Let me start with what is in the table: 14 point defects in crystals that contain silicon and their maximum shift of a host atom and defect formation energy, each value from a UPET 0.3.1 calculation with PET-OMat-S.

```json
[
  {"crystal": "CoSi2", "crystal structure": "R-3m", "defect": "Co-on-Si antisite, −2.25% biaxial strain in the (111) plane, cell of 24 atoms", "max. shift of a host atom (Å)": 0.03, "defect formation energy (eV)": 2.11},
  {"crystal": "CoNiSi4", "crystal structure": "P4/mmm", "defect": "Co-on-Ni antisite, cell of 24 atoms", "max. shift of a host atom (Å)": 0.02, "defect formation energy (eV)": -0.19},
  {"crystal": "HfPdSi", "crystal structure": "Pnma", "defect": "Pd-on-Si antisite, cell of 24 atoms", "max. shift of a host atom (Å)": 0.16, "defect formation energy (eV)": 1.29},
  {"crystal": "Si3Sn", "crystal structure": "P-6m2", "defect": "Sn vacancy, cell of 31 atoms", "max. shift of a host atom (Å)": 2.75, "defect formation energy (eV)": 2.10},
  {"crystal": "Ba5Si3", "crystal structure": "P4/ncc", "defect": "Si vacancy (next to 9 Ba), cell of 31 atoms", "max. shift of a host atom (Å)": 0.18, "defect formation energy (eV)": 1.18},
  {"crystal": "Si4GeC3", "crystal structure": "P-43m", "defect": "Ge interstitial, cell of 33 atoms", "max. shift of a host atom (Å)": 1.70, "defect formation energy (eV)": 3.40},
  {"crystal": "Zn2SiO4", "crystal structure": "I-42d", "defect": "Zn interstitial, cell of 29 atoms", "max. shift of a host atom (Å)": 1.64, "defect formation energy (eV)": 4.13},
  {"crystal": "Ti3TaSi4", "crystal structure": "Pmmm", "defect": "Si vacancy (site 2 of 2), cell of 31 atoms", "max. shift of a host atom (Å)": 0.09, "defect formation energy (eV)": 1.95},
  {"crystal": "SiGe5", "crystal structure": "C222_1", "defect": "Ge vacancy (site 2 of 4), cell of 23 atoms", "max. shift of a host atom (Å)": 0.33, "defect formation energy (eV)": 2.67},
  {"crystal": "Si7Ge5", "crystal structure": "Cm", "defect": "Si vacancy (site 7 of 7), cell of 23 atoms", "max. shift of a host atom (Å)": 0.84, "defect formation energy (eV)": 2.86},
  {"crystal": "TiPtSi2", "crystal structure": "Pm", "defect": "Si vacancy (site 1 of 8), cell of 31 atoms", "max. shift of a host atom (Å)": 0.18, "defect formation energy (eV)": 1.73},
  {"crystal": "Si2GeN4", "crystal structure": "P2_1/m", "defect": "H interstitial, cell of 29 atoms", "max. shift of a host atom (Å)": 0.26, "defect formation energy (eV)": 1.14},
  {"crystal": "OsSi", "crystal structure": "P2_13", "defect": "Os-on-Si antisite, cell of 32 atoms", "max. shift of a host atom (Å)": 0.35, "defect formation energy (eV)": 3.84},
  {"crystal": "ZrSi", "crystal structure": "Cmcm", "defect": "Si interstitial, cell of 25 atoms", "max. shift of a host atom (Å)": 0.45, "defect formation energy (eV)": 4.02}
]
```

Of all the crystals here, the Zn interstitial in Zn2SiO4 gives the highest defect formation energy, 4.13 eV, and the Co-on-Ni antisite in CoNiSi4 the lowest defect formation energy, −0.19 eV. On the whole, defect formation energy and maximum shift of a host atom go up together, in the sense that crystals whose defect formation energy is higher mostly have a larger maximum shift of a host atom. Take the Co-on-Si antisite in CoSi2 and the H interstitial in Si2GeN4, though. The defect formation energy of the Co-on-Si antisite in CoSi2 is higher, 2.11 eV to 1.14 eV, but its maximum shift of a host atom, at 0.03 Å, is smaller than the 0.26 Å of the H interstitial in Si2GeN4. Look at the Co-on-Si antisite in CoSi2 and the Sn vacancy in Si3Sn. Their defect formation energy is nearly the same (2.11 eV, 2.10 eV), but the maximum shift of a host atom is not: 0.03 Å for the Co-on-Si antisite in CoSi2, 2.75 Å for the Sn vacancy in Si3Sn. So all defects here are neutral, with energies for atoms exchanged with the pure elements.